The following table gives the densities of states near the Fermi level for 10 crystals of space group Pmmn. These values come from LDA calculations carried out in SIESTA. Prior to these calculations, the structures were relaxed with PBE. The mean atomic mass follows from the formula alone and does not depend on the calculations.

| crystal | mean atomic mass (u) | DOS within 0.2 eV of the Fermi level (states/eV per atom) |
|---|---|---|
| ScTiN2 | 30 | 0.30 |
| Ti2SiC | 34 | 0.41 |
| AlCu3 | 54 | 0.32 |
| Zr2SiC | 56 | 0.28 |
| Nb2SiC | 56 | 0.60 |
| HfTiN2 | 64 | 0.34 |
| NbNi3 | 67 | 0.67 |
| ZrHfN2 | 74 | 0.27 |
| Cu3Sn | 77 | 0.28 |
| TaNi3 | 89 | 0.64 |

Across these crystals, the density of states near the Fermi level does not follow the mean atomic mass in any clear way. Values of the density of states near the Fermi level lie between 0.27 states/eV per atom, for ZrHfN2, and 0.67 states/eV per atom, for NbNi3.